## Densities of states near the Fermi level of crystals that contain titanium

We consider 10 crystals that contain titanium. Their densities of states near the Fermi level were calculated at the PBEsol level with SIESTA and are listed in the table. Relaxation of the crystal structures had been carried out earlier, with PBE. The column for the mean atomic mass is derived from the formula rather than from the calculations.

| crystal | structure | mean atomic mass (u) | DOS within 0.2 eV of the Fermi level (states/eV per atom) |
|---|---|---|---|
| Ti3GaN4 | Pm-3m | 34 | 0.434 |
| Ti2N | rutile | 37 | 0.499 |
| HfTi3VN5 | R3m | 44 | 0.486 |
| Ti3WC4 | R-3m | 47 | 0.274 |
| ZrTiSi2 | Pmn2_1 | 49 | 0.308 |
| HfTiC2 | Pmmn | 63 | 0.150 |
| TiCr2Ge6 | C222 | 65 | 0.387 |
| HfTiSi2Ge2 | F222 | 71 | 0.357 |
| TiTa2C3 | P-3m1 | 74 | 0.310 |
| TiPt3Si3Ge | Pm | 99 | 0.552 |

Among these crystals, TiPt3Si3Ge has the highest density of states near the Fermi level, 0.552 states/eV per atom, and HfTiC2 the lowest, 0.150 states/eV per atom. The mean atomic mass does not follow the density of states near the Fermi level in any evident way here. A mean density of states near the Fermi level of 0.245 states/eV per atom is found for the 3 crystals that contain carbon, compared with 0.432 states/eV per atom for the rest.